# Table of distance to the site's neighbours, maximum gap near the Fermi level and change in volume per atom for point defects in crystals that contain beryllium

The following data cover 12 point defects in crystals that contain beryllium. Their distance to the site's neighbours, maximum gap near the Fermi level and change in volume per atom were calculated with r2SCAN, using the unnamed plane-wave code.

```
crystal     crystal structure                      defect  mean distance to neighbours (Å)  max. gap near the Fermi level (eV)  change in volume (%)
BeCd3Se2S2               Cmm2  Cu-doped, cell of 32 atoms                           2.3629                                1.46                   1.1
Be3P2                    Ia-3  Al-doped, cell of 40 atoms                           2.3257                                1.13                   1.8
BeSnAs2                 I-42d  Si-doped, cell of 32 atoms                           2.4089                                1.02                  −1.9
BeCdSn2P4                 I-4  In-doped, cell of 32 atoms                           2.5376                                1.11                  −0.1
BaBe3O4                 P-62c   N-doped, cell of 64 atoms                           1.7214                                3.43                   0.4
Na2Be2O3               P2_1/c  Hg-doped, cell of 28 atoms                           2.4470                                2.57                   3.7
CsBe2BO3F2                R32   P-doped, cell of 36 atoms                           1.8263                                2.60                   4.2
BeAg2SnSe4                I-4  Bi-doped, cell of 32 atoms                           2.5256                                0.23                   1.8
BeTe              zinc blende  Cl-doped, cell of 54 atoms                           2.5515                                2.18                  −0.6
KBe2BO3F2                 R32   P-doped, cell of 36 atoms                           1.8620                                2.92                   9.2
BeS               zinc blende                    12.5% Br                           2.4899                                2.32                   3.6
BeO                  P4_2/mnm  As-doped, cell of 32 atoms                           2.0508                                3.46                   8.0
```

There is a general tendency for a larger distance to the site's neighbours to be accompanied by a smaller maximum gap near the Fermi level. Cl-doped BeTe is an exception: its distance to the site's neighbours is larger than that of Si-doped BeSnAs2 (2.5515 Å against 2.4089 Å), yet its maximum gap near the Fermi level is larger (2.18 eV against 1.02 eV). The values of maximum gap near the Fermi level span the interval between Bi-doped BeAg2SnSe4, with 0.23 eV, and As-doped BeO, with 3.46 eV.